This table holds calculated minimum direct gap and electron affinity for 9 films with (010) faces. I ran the calculations in ABINIT 10.8.3 at the PBE level.

| crystal | crystal structure | film | minimum direct gap (eV) | electron affinity (eV) |
|---|---|---|---|---|
| Al2Ga2AsP3(010) | Cm | 5.9 Å | 1.10 | 4.5 |
| AlGaIn2N4(010) | Cm | 8.4 Å | 0.90 | 4.5 |
| In3SbP2(010) | Imm2 | 13.1 Å | 0.39 | 4.2 |
| AlGa3As2P2(010) | Cm | 8.0 Å | 1.60 | 4.0 |
| AlGaInP3(010) | Cm | 8.0 Å | 1.61 | 4.0 |
| AlH3(010) | Pnnm | 7.4 Å | 2.97 | 4.0 |
| Si2Ge(010) | Imm2 | 11.8 Å, H-capped | 0.99 | 3.6 |
| ZrO2(010) | P2_1/c | 5.2 Å | 2.15 | 1.7 |
| CaH2(010) | Pnma | 7.1 Å | 3.31 | 1.4 |

No crystal here has a minimum direct gap above that of CaH2(010) (3.31 eV) or below that of In3SbP2(010) (0.39 eV). The electron affinity and the minimum direct gap tend to move in opposite directions, with some exceptions. The tendency does not hold for AlGa3As2P2(010) and Si2Ge(010). The electron affinity of AlGa3As2P2(010) is larger (4.0 eV against 3.6 eV), but its minimum direct gap (1.60 eV) is larger than that of Si2Ge(010) (0.99 eV). Averaged over the 3 crystals that contain indium, the minimum direct gap is 0.97 eV. For the rest it is 2.02 eV.